# Formation energy and mean nearest-neighbour distance for a set of crystals of two elements

The table below lists the formation energy and mean nearest-neighbour distance of 10 crystals of two elements, all calculated with SevenNet-l3i5 in SevenNet 0.13.0.

```
crystal	formation energy (eV/atom)	mean nearest-neighbour distance (Å)
Al5Ni4 (I4/mmm)	-0.4099	2.49
Pd3Sn7 (Im-3m)	-0.3445	2.84
Nb3Ga (Pm-3n)	-0.1727	2.68
CuPt2 (CdI2 type)	-0.1486	2.63
FeNi (P2/m)	-0.0730	2.49
Ge7Sn (P-43m)	0.0101	2.52
PtRu2 (P6_3/mmc)	0.0617	2.66
Cd3Bi2 (Pn-3m)	0.0914	3.07
Zn3Sb2 (Pn-3m)	0.0971	2.74
Co3Ru4 (R-3m)	0.1080	2.59
```

Nb3Ga and PtRu2 have nearly the same mean nearest-neighbour distance (2.68 Å and 2.66 Å), yet their formation energy differs clearly, at -0.1727 eV/atom and 0.0617 eV/atom. In this table the mean nearest-neighbour distance and the formation energy show no clear relation to each other.